## Screening crystals that contain iodine by minimum direct gaps

Here we give the minimum direct gaps for 6 crystals that contain iodine. These are calculated values, obtained with HSE06+D3(BJ) in VASP 6.6.1. The structures were not relaxed with the method used for these calculations. They come from an earlier relaxation with r2SCAN. Mean atomic masses were not computed in this study but derived from the formulas.

| crystal | mean atomic mass (u) | minimum direct gap (eV) |
|---|---|---|
| RbKIBr (P4/mmm) | 82.84 | 5.1 |
| CsI (rock salt) | 129.91 | 4.9 |
| CsPbI3 (P4/mbm) | 144.16 | 2.1 |
| CsPbI3 (cubic perovskite) | 144.16 | 2.0 |
| CsSnI3 (P4/mbm) | 126.46 | 1.0 |
| CsGeI3 (P4/mbm) | 117.25 | 1.0 |

Set against the mean atomic mass, the minimum direct gap of these crystals shows no evident trend.